**Table of defect formation energy, density of states near the Fermi level and maximum shift of a host atom for point defects in crystals that contain tungsten**

The table lists defect formation energy, density of states near the Fermi level and maximum shift of a host atom for 7 point defects in crystals that contain tungsten, calculated with PBEsol in VASP.

```json
[
  {"crystal": "IrWO5", "crystal structure": "Amm2", "defect": "Li interstitial, cell of 29 atoms", "defect formation energy (eV)": -2.1, "DOS within 0.4 eV of the Fermi level (states/eV per atom)": 0.280, "max. shift of a host atom (Å)": 1.101},
  {"crystal": "WSiGe", "crystal structure": "I4mm", "defect": "B interstitial, cell of 28 atoms", "defect formation energy (eV)": 3.3, "DOS within 0.4 eV of the Fermi level (states/eV per atom)": 0.232, "max. shift of a host atom (Å)": 0.263},
  {"crystal": "W2MoSi6", "crystal structure": "Fmmm", "defect": "Si vacancy (next to 1 Mo, 5 Si and 4 W), cell of 26 atoms", "defect formation energy (eV)": 3.1, "DOS within 0.4 eV of the Fermi level (states/eV per atom)": 0.348, "max. shift of a host atom (Å)": 0.124},
  {"crystal": "TaWN2", "crystal structure": "Imm2", "defect": "W vacancy, cell of 31 atoms", "defect formation energy (eV)": -1.7, "DOS within 0.4 eV of the Fermi level (states/eV per atom)": 0.225, "max. shift of a host atom (Å)": 0.112},
  {"crystal": "WMoC", "crystal structure": "P3m1", "defect": "Mo vacancy, cell of 26 atoms", "defect formation energy (eV)": 2.8, "DOS within 0.4 eV of the Fermi level (states/eV per atom)": 0.460, "max. shift of a host atom (Å)": 0.057},
  {"crystal": "Ta2W2CN", "crystal structure": "P2/m", "defect": "N vacancy, cell of 23 atoms", "defect formation energy (eV)": 2.2, "DOS within 0.4 eV of the Fermi level (states/eV per atom)": 0.490, "max. shift of a host atom (Å)": 0.045},
  {"crystal": "WMoN2", "crystal structure": "P-6m2", "defect": "W-on-Mo antisite, cell of 32 atoms", "defect formation energy (eV)": 0.5, "DOS within 0.4 eV of the Fermi level (states/eV per atom)": 0.519, "max. shift of a host atom (Å)": 0.021}
]
```

Of all entries, the W-on-Mo antisite in WMoN2 reaches the highest density of states near the Fermi level, 0.519 states/eV per atom, while the W vacancy in TaWN2 has the lowest density of states near the Fermi level, 0.225 states/eV per atom. In this table, a larger maximum shift of a host atom usually comes with a lower density of states near the Fermi level. Not every pair fits. Although the maximum shift of a host atom of the Li interstitial in IrWO5 is larger than that of the W vacancy in TaWN2 (1.101 Å, 0.112 Å), its density of states near the Fermi level, 0.280 states/eV per atom, is higher than the 0.225 states/eV per atom of the W vacancy in TaWN2. Averaged over the 3 crystals that contain molybdenum, the density of states near the Fermi level is 0.442 states/eV per atom, against 0.307 states/eV per atom for the rest.

Defect energies are given for neutral defects, with atoms exchanged with the pure elements.